### Maximum atomic spin moment and distance to the site's neighbours of point defects in crystals that contain chlorine

This table holds maximum atomic spin moment and distance to the site's neighbours for 7 point defects in crystals that contain chlorine. The values come from PBE calculations run in Quantum ESPRESSO.

| crystal | crystal structure | defect | max. spin moment of an atom (μB) | mean distance to neighbours (Å) |
|---|---|---|---|---|
| RuCl2O | – | 25% Fe, sheet | 2.7 | 1.793 |
| ScAlCl6 | R-3 | Ti-doped, cell of 32 atoms | 0.8 | 2.420 |
| TiCl3 | – | Pb-doped, sheet, cell of 32 atoms | 0.7 | 2.839 |
| Ca2NCl | P-3m1 | C-doped, cell of 36 atoms | 0.6 | 2.517 |
| Cs2InAgCl6 | Fm-3m | 16.7% Se | 0.4 | 2.623 |
| AlCl3 | – | 25% Ge, sheet | 0.2 | 2.493 |
| RbClO3 | R3m | 25% Sr | 0.1 | 2.913 |

For the distance to the site's neighbours, the two ends of the table are RuCl2O with 25% Fe at 1.793 Å and RbClO3 with 25% Sr at 2.913 Å. The maximum atomic spin moment and the distance to the site's neighbours tend to move in opposite directions: a larger maximum atomic spin moment usually comes with a smaller distance to the site's neighbours. The tendency does not hold for Pb-doped TiCl3 and AlCl3 with 25% Ge. The maximum atomic spin moment of Pb-doped TiCl3 is larger, at 0.7 μB against 0.2 μB, but its distance to the site's neighbours is larger: 2.839 Å against 2.493 Å.